# Mean nearest-neighbour distance and formation energy of crystals of four elements

Below are 12 crystals of four elements. The columns give their mean nearest-neighbour distance and formation energy. These values come from PBE+D3(BJ) calculations in Quantum ESPRESSO. Mean atomic mass is taken from the formula. It is not part of the computed results.

| crystal | structure | mean nearest-neighbour distance (Å) | mean atomic mass (u) | formation energy (eV/atom) |
|---|---|---|---|---|
| GaCuSb2Se5 | P3m1 | 2.6950 | 86 | -0.26 |
| GaAuTeSe | R3m | 2.5386 | 118 | -0.06 |
| AlInTeSe | Pm | 2.5652 | 87 | -0.41 |
| GaInSeS | P3m1 | 2.5055 | 74 | -0.57 |
| AuBiPF | P3m1 | 2.4127 | 114 | -0.39 |
| Ba2H3NO6 | P-62m | 1.3788 | 32 | -1.62 |
| CdCu2SnO4 | P-3m1 | 2.1224 | 53 | -0.70 |
| Ba2HgSnH8 | P4mm | 2.1933 | 50 | -0.14 |
| Bi2Sb4Te5Se | P3m1 | 3.0263 | 135 | -0.16 |
| Bi4S4I3Cl | Pm | 2.8021 | 115 | -0.68 |
| Ba2SrSnH8 | P4mm | 2.2957 | 41 | -0.36 |
| AlGaIn2N4 | Pmm2 | 2.0442 | 48 | -0.17 |

Crystals with a larger mean nearest-neighbour distance mostly have a higher mean atomic mass as well. This is a tendency, not a strict rule. Compare GaCuSb2Se5 with GaAuTeSe. The mean nearest-neighbour distance is larger for GaCuSb2Se5, at 2.6950 Å against 2.5386 Å. The mean atomic mass of GaCuSb2Se5, 86 u, is nevertheless lower than that of GaAuTeSe, 118 u. Another exception follows from Ba2SrSnH8 and CdCu2SnO4. For Ba2SrSnH8, the mean nearest-neighbour distance is 2.2957 Å. For CdCu2SnO4, it is 2.1224 Å. So Ba2SrSnH8 has the larger mean nearest-neighbour distance. The mean atomic mass of Ba2SrSnH8, however, is lower: 41 u against 53 u.